**Computed band gaps of crystals that contain oxygen**

Calculations with WC, performed in FLEUR, yield the band gaps of the 11 crystals that contain oxygen listed below. The structures used here are those obtained earlier by relaxation with PBE. The mean atomic mass given in the table is not a result of the calculations but follows directly from the chemical formula.

| crystal | structure | band gap (eV) | mean atomic mass (u) |
|---|---|---|---|
| Cs2Al2SO3 | R-3m | 3.35 | 50.0 |
| TiO2 | fluorite | 1.07 | 26.6 |
| LiCoO2 | P4/mmm | 0.00 | 24.5 |
| InBiTeO2 | I4mm | 0.00 | 96.7 |
| InBiO3 | Pnma | 2.26 | 74.4 |
| CoPb2TeO6 | Fm-3m | 0.00 | 69.7 |
| PbZrO3 | Amm2 | 2.59 | 69.3 |
| ZrTiO4 | P-4m2 | 2.36 | 33.8 |
| MnCd3O4 | P4/mmm | 0.00 | 57.0 |
| CaZrO3 | cubic perovskite | 3.24 | 35.9 |
| TiVO4 | Cmmm | 0.00 | 27.1 |

A similar mean atomic mass does not imply a similar band gap. For CoPb2TeO6 and PbZrO3 the mean atomic mass is 69.7 u and 69.3 u, while the band gap is 0.00 eV and 2.59 eV. A relation between the mean atomic mass and the band gap is not apparent from these data. The mean band gap is 2.73 eV over the 3 crystals that contain zirconium and 0.83 eV over the remaining ones.